# Calculated formation energy and shear modulus for crystals of space group Fddd

For 6 crystals of space group Fddd, the formation energy and shear modulus were calculated with PET-OMAD-S using UPET, and the results are given below.

| crystal | formation energy (eV/atom) | shear modulus (GPa) |
|---|---|---|
| TiSi2 | -0.6714 | 101.79 |
| RuB2 | -0.2017 | 179.57 |
| Al2Ru | -0.6873 | 96.13 |
| Na2Pd3Se4 | -0.5845 | 8.28 |
| LiAuTe | -0.4086 | 5.66 |
| NaC8 | -0.0253 | 90.18 |

No clear relation between formation energy and shear modulus was seen in this table.